This table lists the band gap and mean nearest-neighbour distance of 8 crystals of space group P1, as calculated with PBEsol in VASP.

| crystal | band gap (eV) | mean nearest-neighbour distance (Å) |
|---|---|---|
| Pd4Te3Se4S | 0.000 | 2.5352 |
| In4BiAsP2 | 0.000 | 2.6040 |
| GaIn3Te3Se | 0.000 | 2.9189 |
| In12BiSb2As3P6 | 0.000 | 2.5961 |
| Si3GeP4SeO | 0.723 | 2.0812 |
| MgZnCd2Te3S | 1.075 | 2.5234 |
| Sc4AlGa2BN8 | 1.422 | 1.8694 |
| Ta3NbN4O4 | 1.727 | 2.0185 |

The table shows a tendency for a larger band gap to go along with a smaller mean nearest-neighbour distance. Compared with Si3GeP4SeO, MgZnCd2Te3S has the larger band gap (1.075 eV against 0.723 eV), yet its mean nearest-neighbour distance, at 2.5234 Å against 2.0812 Å, is larger. Measured band gaps are usually larger than those calculated with PBEsol. It remains open from these calculations whether each crystal can be made. Several of them exist only on paper.